Calculated Debye temperature and elastic constant C33 of crystals that contain cobalt

Using LAMMPS with EAM, we computed Debye temperature and elastic constant C33 for 12 crystals that contain cobalt. The values follow. The column of mean atomic mass needs no calculation, since the formula fixes it.

| crystal | structure | elastic Debye temperature (K) | mean atomic mass (u) | C33 (GPa) |
|---|---|---|---|---|
| FeCo2Ni | R-3m | 384.57 | 58 | 304.7 |
| Co3Pd3PtW | P-4m2 | 267.72 | 109 | 270.8 |
| FeCoNi2 | P4/mmm | 404.94 | 58 | 197.1 |
| Fe3Co4Ni5 | P4/mmm | 398.41 | 58 | 194.7 |
| FeCo6Pt7 | P4/mmm | 285.87 | 127 | 253.8 |
| Co2CuAg | P4mm | 313.01 | 72 | 166.6 |
| CoPt | WC type | 273.10 | 127 | 311.6 |
| CoCuAg2 | P-6m2 | 275.66 | 85 | 191.0 |
| FeCoPd2 | P4/mmm | 339.25 | 82 | 217.0 |
| TiTaCo2 | P4/mmm | 291.67 | 87 | 200.8 |
| CoNi2Pt3 | P4/mmm | 273.13 | 127 | 244.0 |
| FeCo2Pd | P4mm | 338.20 | 70 | 179.9 |

Broadly, a crystal with a higher mean atomic mass has a lower Debye temperature. An exception: FeCo6Pt7 has the higher mean atomic mass (127 u against 109 u for Co3Pd3PtW) but a higher Debye temperature (285.87 K against 267.72 K). FeCoNi2 shows the highest Debye temperature here (404.94 K), while Co3Pd3PtW shows the lowest (267.72 K). For the 6 entries that contain iron, the mean Debye temperature comes to 358.54 K, compared with 282.38 K for the rest.